Crystals that contain titanium compared by maximum zone-centre phonon frequency without LO shift, elastic constant C12 and maximum atomic spin moment

Using VASP at the PBE level, we computed the maximum zone-centre phonon frequency without LO shift, elastic constant C12 and maximum atomic spin moment of 6 crystals that contain titanium. The table collects these results.

| crystal | structure | max. phonon at Γ, no LO shift (cm⁻¹) | C12 (GPa) | max. spin moment of an atom (μB) |
|---|---|---|---|---|
| TiGa2Ag | Heusler | 190.18 | 84.12 | 0.7 |
| TiAg3 | Cu3Au type | 174.22 | 89.28 | 1.4 |
| TiVMnCo | P4mm | 353.38 | 121.02 | 0.8 |
| TiAl2Pt | Heusler | 315.94 | 119.67 | 1.4 |
| TiMoN2 | P-3m1 | 594.50 | 177.15 | 0.4 |
| TiCo2Sn | Heusler | 218.43 | 128.38 | 1.1 |

No crystal in the table exceeds TiMoN2 in elastic constant C12 (177.15 GPa), and none falls below TiGa2Ag (84.12 GPa). In most cases, the crystal with the higher elastic constant C12 also has the higher maximum zone-centre phonon frequency without LO shift. Compare TiAg3 with TiGa2Ag. Although TiAg3 has the higher elastic constant C12 of the two (89.28 GPa against 84.12 GPa), its maximum zone-centre phonon frequency without LO shift of 174.22 cm⁻¹ is lower than the 190.18 cm⁻¹ of TiGa2Ag.